For 8 crystals of space group Pnnm that contain carbon, the lattice parameter b, mean nearest-neighbour distance and lattice parameter c given below were calculated at the r2SCAN level using the unnamed plane-wave code.

\begin{tabular}{lrrr}
\hline
crystal & b (Å) & mean nearest-neighbour distance (Å) & c (Å) \\
\hline
CN & 5.29 & 1.43 & 2.3633 \\
Mg2C3 & 6.40 & 1.67 & 3.7175 \\
Mo2C & 5.24 & 2.10 & 3.0197 \\
W2C & 5.27 & 2.11 & 3.0207 \\
Ta2C & 5.51 & 2.16 & 3.0586 \\
Nb2C & 5.53 & 2.17 & 3.0784 \\
Hf2CN & 5.51 & 2.28 & 3.1887 \\
Zr2CN & 5.60 & 2.31 & 3.2322 \\
\hline
\end{tabular}

Among the crystals listed, Mg2C3 has the largest lattice parameter c (3.7175 Å) and CN the smallest (2.3633 Å). In general, the lattice parameter b is larger where the lattice parameter c is larger, although the trend is not strict. Mo2C and CN run against this tendency. The lattice parameter c of Mo2C is larger (3.0197 Å against 2.3633 Å), yet its lattice parameter b is smaller (5.24 Å against 5.29 Å).